### The surface energy, mean nearest-neighbour distance and work function of films with (101) faces compared

For this exercise we take 7 films with (101) faces and tabulate their surface energy, mean nearest-neighbour distance and work function, values that were calculated with PBEsol using VASP 6.6.1.

| crystal | crystal structure | film | surface energy (J/m²) | mean nearest-neighbour distance (Å) | work function (eV) |
|---|---|---|---|---|---|
| Nb4CoSi(101) | P4/mcc | 5.8 Å | 2.71 | 2.4988 | 4.07 |
| NiMo(101) | P4/mmm | 12.8 Å | 2.58 | 2.5553 | 4.93 |
| TiNiSi4(101) | P4/mmm | 6.3 Å | 1.55 | 2.3516 | 4.93 |
| NiRuSi4(101) | P4/mmm | 6.4 Å | 1.30 | 2.3085 | 5.07 |
| FeSn2(101) | I4/mcm | 10.2 Å | 0.93 | 2.5906 | 4.23 |
| NiS(101) | P4_2/mmc | 11.4 Å | 0.70 | 2.1274 | 5.27 |
| CuBi2(101) | I4/mcm | 4.4 Å | 0.43 | 2.6050 | 3.82 |

Of all the crystals in the table, NiS(101) has the largest work function, 5.27 eV, and CuBi2(101) the smallest, 3.82 eV. The mean nearest-neighbour distance and the work function tend to move in opposite directions: where the mean nearest-neighbour distance is larger, the work function is usually smaller. One exception is NiMo(101) compared with Nb4CoSi(101). Its mean nearest-neighbour distance of 2.5553 Å exceeds the 2.4988 Å of Nb4CoSi(101), while its work function of 4.93 eV is larger than the 4.07 eV of Nb4CoSi(101). Averaging the work function over the 4 crystals that contain nickel gives 5.05 eV, compared with 4.04 eV for the rest.